Point defects in crystals that contain silicon: maximum atomic spin moment and maximum gap near the Fermi level

Calculations with r2SCAN in the unnamed plane-wave code were carried out for 18 point defects in crystals that contain silicon, and the resulting maximum atomic spin moment and maximum gap near the Fermi level are tabulated below.

```
crystal	crystal structure	defect	max. spin moment of an atom (μB)	max. gap near the Fermi level (eV)
HfSiO4	I4_1/amd	Cu-doped, cell of 48 atoms	1.05	4.7
SiN2	Pa-3	Co-doped, cell of 48 atoms	0.80	2.6
SiGe	zinc blende	Nb-doped, cell of 54 atoms	0.69	0.3
Mg2SiO4	Cmc2_1	B-doped, cell of 42 atoms	0.60	4.1
Si3GeO8	Cmmm	Nb-doped, cell of 48 atoms	0.46	2.2
MgSiO3	Cmcm	25% Bi	0.42	3.4
Zn2SiSnO6	R3	Ag-doped, cell of 40 atoms	0.41	2.0
ZrSiO4	C2	16.7% Ga	0.40	3.1
CdCu2SiTe4	I-42m	Br-doped, cell of 32 atoms	0.30	0.3
Si2N2O	Cmc2_1	8.33% Sb	0.30	2.8
SiO2	P4_12_12	6.25% Au	0.27	3.0
MgCdSiSnO6	R3	Cd-on-Sn antisite, cell of 70 atoms	0.25	2.6
SiS2	I-42d	Bi-doped, cell of 48 atoms	0.14	1.8
BeAg2SiS4	I-4	Sb-doped, cell of 40 atoms	0.13	1.2
La2Si2O7	P2_1/m	Cl-doped, cell of 44 atoms	0.12	4.6
SiC	wurtzite	C vacancy, −0.75% biaxial strain in the (0001) plane, cell of 47 atoms	0.11	1.3
MgSiN2	Pna2_1	3.12% Se	0.09	2.7
Si3N4	P6_3/m	N vacancy (site 2 of 2), cell of 41 atoms	0.05	2.6
```

No clear relation between the maximum atomic spin moment and the maximum gap near the Fermi level is seen in this table. The 10 crystals that contain oxygen have a mean maximum gap near the Fermi level of 3.2 eV, the others one of 1.6 eV.